### Table of Debye temperature, refractive index and static permittivity for crystals of space group Cm

Calculated values (PBE, VASP) of the Debye temperature, refractive index and static permittivity for 15 crystals of space group Cm follow.

| crystal | elastic Debye temperature (K) | long-wavelength refractive index | static relative permittivity |
|---|---|---|---|
| Sc2AlGaN4 | 762 | 2.958 | 64.8 |
| ZrHfPb2O6 | 345 | 2.412 | 50.8 |
| Sc2AlInN4 | 706 | 2.963 | 47.7 |
| La4S5O | 253 | 2.499 | 20.2 |
| NaZrTiBiO6 | 294 | 2.057 | 18.8 |
| Sc2TiSiO7 | 594 | 2.026 | 12.7 |
| YScAlInN4 | 420 | 2.541 | 12.6 |
| Al3Ga2InP6 | 437 | 3.063 | 11.8 |
| In2SiGeO7 | 445 | 1.923 | 11.0 |
| ScAl2GaN4 | 658 | 2.360 | 10.7 |
| MgBeO2 | 728 | 1.758 | 10.2 |
| NaLiSi2Ge2N6 | 724 | 2.150 | 10.1 |
| NaSiGeN3 | 718 | 2.145 | 9.4 |
| CsRbNa2H4O4 | 170 | 1.495 | 9.0 |
| Mg3ZnSe4 | 248 | 2.281 | 8.2 |

The highest Debye temperature in the table belongs to Sc2AlGaN4 (762 K), the lowest to CsRbNa2H4O4 (170 K). Debye temperature does not follow static permittivity in any clear way across these crystals.